Please find below the ionisation energy, band gap and electron affinity of 6 films that contain antimony, which I calculated with RPBE in GPAW. The crystal structures had been relaxed beforehand with PBEsol.

\begin{tabular}{lrrrrr}
\hline
crystal & crystal structure & film & ionisation energy (eV) & band gap (eV) & electron affinity (eV) \\
\hline
Ga4Sb2AsP(010) & Cm & 4.1 Å & 4.803 & 1.437 & 3.366 \\
B2SbAs(11-20) & R3m & 3.5 Å & 4.838 & 1.129 & 3.709 \\
AlGa2Sb3(010) & Imm2 & 19.5 Å & 4.344 & 0.617 & 3.727 \\
In2SbP(11-20) & R3m & 8.8 Å & 4.635 & 1.082 & 3.553 \\
Na3Sb(10-11) & P6\_3/mmc & 8.3 Å & 2.690 & 0.407 & 2.282 \\
In2SbN(11-20) & R3m & 3.9 Å & 4.633 & 1.124 & 3.510 \\
\hline
\end{tabular}

The largest band gap belongs to Ga4Sb2AsP(010) (1.437 eV), and the smallest band gap to Na3Sb(10-11) (0.407 eV). The ionisation energy and the band gap tend to rise together: crystals with a higher ionisation energy mostly show a larger band gap. This does not hold for B2SbAs(11-20) and Ga4Sb2AsP(010). The ionisation energy of B2SbAs(11-20) is higher, at 4.838 eV against 4.803 eV, but its band gap is smaller, at 1.129 eV against 1.437 eV.